## Crystals of space group R-3m, calculated density, elastic constant C13 and elastic constant C12

We calculated density, elastic constant C13 and elastic constant C12 for 14 crystals of space group R-3m with PBEsol, using the unnamed code. The table gives the results.

```
crystal      density (g/cm³)  C13 (GPa)  C12 (GPa)
IrMo                   16.39        162     247.22
Hf2Ni3S2                9.96        123     102.88
La2Ag17                 9.67         72      83.46
CrAuS2                  7.91        100      92.61
Ti3Co4Cu                7.68        140     173.64
Sn2TeSe                 6.44         39      24.13
CoNi2IrSi8              6.12        117     129.10
Y4Se3                   5.65         58      32.25
ZrNbSi2                 5.63        122      78.92
CsCrS2                  4.71         33      31.24
GaCuS2                  4.32         49      37.15
Cs3K2AgSb2              4.29          5      10.59
SiGe                    3.93         35      44.76
Cs4TiGeCl12             3.37          7       7.43
```

Crystals with a higher elastic constant C13 mostly have a higher elastic constant C12. The trend does not hold for Y4Se3 and SiGe. With 58 GPa against 35 GPa, the elastic constant C13 of Y4Se3 is higher, while its elastic constant C12, 32.25 GPa against 44.76 GPa, is lower. The elastic constant C12 ranges from 7.43 GPa for Cs4TiGeCl12 to 247.22 GPa for IrMo. The 3 crystals that contain caesium have a mean elastic constant C12 of 16.42 GPa, the others one of 95.10 GPa.